**Calculated surface energy and mean nearest-neighbour distance for films with (0001) faces**

Using UPET with PET-OMAD-S, the surface energy and mean nearest-neighbour distance of 15 films with (0001) faces were calculated, and they are listed in the following table.

<table>
<tr><th>crystal</th><th>crystal structure</th><th>film</th><th>surface energy (J/m²)</th><th>mean nearest-neighbour distance (Å)</th></tr>
<tr><td>LiAg2(0001)</td><td>P-3m1</td><td>13.7 Å</td><td>0.73</td><td>2.724</td></tr>
<tr><td>ZnSnO3(0001)</td><td>R-3</td><td>14.0 Å</td><td>0.46</td><td>1.993</td></tr>
<tr><td>Hf3Sb(0001)</td><td>P6_3/mmc</td><td>10.3 Å</td><td>1.39</td><td>3.016</td></tr>
<tr><td>AlP(0001)</td><td>R-3m</td><td>6.6 Å</td><td>0.86</td><td>2.228</td></tr>
<tr><td>Li5Sn2(0001)</td><td>R-3m</td><td>13.2 Å</td><td>0.78</td><td>2.772</td></tr>
<tr><td>In2Se3(0001)</td><td>R-3c</td><td>6.3 Å</td><td>0.21</td><td>2.582</td></tr>
<tr><td>TaSi2(0001)</td><td>P6_222</td><td>13.2 Å</td><td>2.26</td><td>2.555</td></tr>
<tr><td>AlCoO3(0001)</td><td>R-3</td><td>8.6 Å</td><td>1.56</td><td>1.833</td></tr>
<tr><td>Pb(0001)</td><td>hcp</td><td>8.8 Å</td><td>0.35</td><td>3.443</td></tr>
<tr><td>HfPd3(0001)</td><td>P6_3/mmc</td><td>20.9 Å</td><td>1.68</td><td>2.736</td></tr>
<tr><td>Cu(0001)</td><td>P6_3/mmc</td><td>6.2 Å</td><td>1.64</td><td>2.507</td></tr>
<tr><td>SnO2(0001)</td><td>P3_121</td><td>8.3 Å</td><td>0.55</td><td>1.954</td></tr>
<tr><td>Sb(0001)</td><td>R-3m</td><td>11.1 Å</td><td>0.28</td><td>2.911</td></tr>
<tr><td>Ru(0001)</td><td>hcp</td><td>8.5 Å</td><td>2.76</td><td>2.551</td></tr>
<tr><td>In2O3(0001)</td><td>R-3c</td><td>9.8 Å</td><td>1.20</td><td>2.083</td></tr>
</table>

Pb(0001) has the largest mean nearest-neighbour distance in the table, 3.443 Å, and AlCoO3(0001) has the smallest, 1.833 Å. The mean nearest-neighbour distance does not follow the surface energy in any clear way for these crystals.